# Table of basal-plane lattice thermal conductivity at 300 K and density for crystals of space group P3m1

This table gives calculated basal-plane lattice thermal conductivity at 300 K and density for 9 crystals of space group P3m1. The method is r2SCAN, and the calculations were done in the unnamed code.

```
crystal      basal-plane lattice thermal conductivity at 300 K (W/(m K))  density (g/cm³)
Al5GaN6                                                           180.27             3.78
Al2GaInP4                                                          46.31             3.46
Ga3SbP2                                                            27.88             4.74
Al2Ga4Sb3P3                                                        21.58             4.44
Ga3InSb2As2                                                        19.06             5.46
ZnCd2S3                                                             8.09             4.58
CdZnS2                                                              7.84             4.49
ZnCd2Se3                                                            4.85             5.46
ZnCd2Te3                                                            4.47             5.65
```

Crystals with a higher density tend to have a lower basal-plane lattice thermal conductivity at 300 K. Compare Ga3SbP2 with CdZnS2. With 4.74 g/cm³ against 4.49 g/cm³, Ga3SbP2 has the higher density. Its basal-plane lattice thermal conductivity at 300 K, however, is higher, at 27.88 W/(m K) against 7.84 W/(m K).